The entries in the table are the density of states near the Fermi level and mean nearest-neighbour distance of 13 crystals that contain strontium, computed with PBE+D3 in CP2K 2026.2.

```
crystal,DOS within 0.2 eV of the Fermi level (states/eV per atom),mean nearest-neighbour distance (Å)
SrAuSi3 (I4mm),0.247,2.65
Sr2InTlHg4 (R-3m),0.507,3.27
Sr2Zn4InTl (R-3m),0.372,3.09
Sr2CuO3 (Immm),0.121,2.15
SrMg (CsCl type),0.823,3.62
SrTl (CsCl type),0.575,3.54
Sr2ZnBi2 (Ibam),0.100,3.03
SrIn3 (P6_3/mmc),0.607,3.23
SrHg (CsCl type),0.631,3.44
SrCd2S3 (Cmmm),0.115,2.64
SrPb (Cmcm),0.450,3.30
SrAl2Si2 (P-3m1),0.113,2.65
SrCd (CsCl type),0.707,3.51
```

The highest density of states near the Fermi level in the table belongs to SrMg (0.823 states/eV per atom), the lowest to Sr2ZnBi2 (0.100 states/eV per atom). If the crystals are compared in pairs, the one with the higher density of states near the Fermi level mostly has the larger mean nearest-neighbour distance too. Sr2CuO3 and Sr2ZnBi2 show that the rule can fail. The density of states near the Fermi level is higher for Sr2CuO3 (0.121 states/eV per atom) than for Sr2ZnBi2 (0.100 states/eV per atom), whereas the mean nearest-neighbour distance is smaller for Sr2CuO3 (2.15 Å) than for Sr2ZnBi2 (3.03 Å). One more exception involves SrIn3 and SrPb. If we compare the two, the density of states near the Fermi level of SrIn3 is higher, 0.607 states/eV per atom against 0.450 states/eV per atom. Its mean nearest-neighbour distance, however, is smaller: 3.23 Å for SrIn3 and 3.30 Å for SrPb.